Calculated elastic constant C12 and band gap are given for 14 crystals that contain scandium, using r2SCAN as implemented in the unnamed code. No calculation enters the mean atomic mass, which is fixed by the formula.

```
crystal       structure  C12 (GPa)  band gap (eV)  mean atomic mass (u)
Sc2Al4FeGe2      I4/mmm         59            0.0                 44.33
Sc2Ga4FeGe2      I4/mmm         41            0.0                 63.32
ScIn3        Cu3Au type         45            0.0                 97.35
ScSb          rock salt         26            0.0                 83.36
ScCu          CsCl type         73            0.0                 54.25
Y2Sc5AlN8        P4/mmm        100            0.5                 33.85
YSc3InN5           I4mm         76            0.6                 40.86
ScAl2InN4        P4/mmm         54            0.8                 33.72
Sc2InN3          I4/mmm         77            0.9                 41.13
ScFeBi2O6            R3        107            2.0                 61.48
CuScO2             R-3m         72            2.5                 35.12
ScGaIn2O6         P-6m2        167            2.5                 44.03
ScAlGa2N4         P-42m        153            3.0                 33.43
ScAlGaInO6           R3        168            3.8                 35.25
```

Crystals with a higher elastic constant C12 tend to have a larger band gap as well. This does not hold for Y2Sc5AlN8 and CuScO2: Y2Sc5AlN8 has the higher elastic constant C12 (100 GPa against 72 GPa), but its band gap is smaller (0.5 eV against 2.5 eV).

The 4 crystals that contain gallium have a mean elastic constant C12 of 132 GPa, the others 69 GPa. The highest elastic constant C12 in the table belongs to ScAlGaInO6 (168 GPa), the lowest to ScSb (26 GPa). ScCu and CuScO2 have nearly equal elastic constants C12 (73 GPa and 72 GPa) but clearly different band gaps (0.0 eV and 2.5 eV).